For 16 tantalum vacancies, the outward shift of the neighbours, maximum shift of a host atom and defect formation energy were calculated with MACE-MPA-0 using MACE. The results are collected in the following table.

| crystal | crystal structure | defect | mean outward shift of neighbours (Å) | max. shift of a host atom (Å) | defect formation energy (eV) |
|---|---|---|---|---|---|
| LiTa2AgO6 | R3 | Ta vacancy (site 1 of 2), cell of 39 atoms | 0.18 | 0.9 | 12.99 |
| SrTaNO2 | C2/m | Ta vacancy (site 2 of 3), cell of 39 atoms | 0.12 | 0.4 | 9.91 |
| Ta2NbN3 | R32 | Ta vacancy, cell of 23 atoms | 0.08 | 0.1 | 2.21 |
| TaNbN2 | Pmm2 | Ta vacancy, cell of 31 atoms | 0.07 | 0.1 | 2.18 |
| ZrTa7C8 | I4/mmm | Ta vacancy (site 3 of 3), cell of 31 atoms | 0.07 | 0.1 | 4.71 |
| TaWCN | Pmm2 | Ta vacancy, cell of 31 atoms | 0.06 | 0.2 | 2.44 |
| TaVN2 | P-6m2 | Ta vacancy, cell of 35 atoms | 0.06 | 0.1 | 1.52 |
| Ta4NbN5 | P-6m2 | Ta vacancy (site 2 of 2), cell of 39 atoms | 0.04 | 0.1 | 2.15 |
| TaNbN | P31m | Ta vacancy, cell of 26 atoms | 0.03 | 0.1 | 2.51 |
| TiTaRu2 | Heusler | Ta vacancy, cell of 31 atoms | 0.03 | 0.1 | 1.60 |
| TaGe2 | P6_222 | Ta vacancy, cell of 26 atoms | -0.03 | 0.1 | 1.34 |
| Ta3Al5 | P4/mmm | Ta vacancy (site 1 of 3), cell of 31 atoms | -0.03 | 0.1 | 0.97 |
| TiTaAl4 | Amm2 | Ta vacancy, cell of 35 atoms | -0.04 | 0.1 | 1.31 |
| Ta2Ag | Cmmm | Ta vacancy (14-fold site), cell of 35 atoms | -0.05 | 0.2 | 2.00 |
| TaCo3 | Cu3Au type | Ta vacancy, cell of 31 atoms | -0.06 | 0.1 | 3.10 |
| TaNb3Sb4 | Pmm2 | Ta vacancy, cell of 31 atoms | -0.14 | 0.2 | -0.18 |

A larger outward shift of the neighbours generally goes together with a higher defect formation energy in this table. The Ta vacancy in TaVN2 and the Ta vacancy in TaCo3 run against this tendency. The Ta vacancy in TaVN2 has the larger outward shift of the neighbours of the two (0.06 Å against -0.06 Å), yet its defect formation energy is lower (1.52 eV against 3.10 eV). The mean outward shift of the neighbours is 0.07 Å among the 7 crystals that contain nitrogen and -0.01 Å among those that do not. The defect energies are for neutral defects, with atoms exchanged against the pure elements.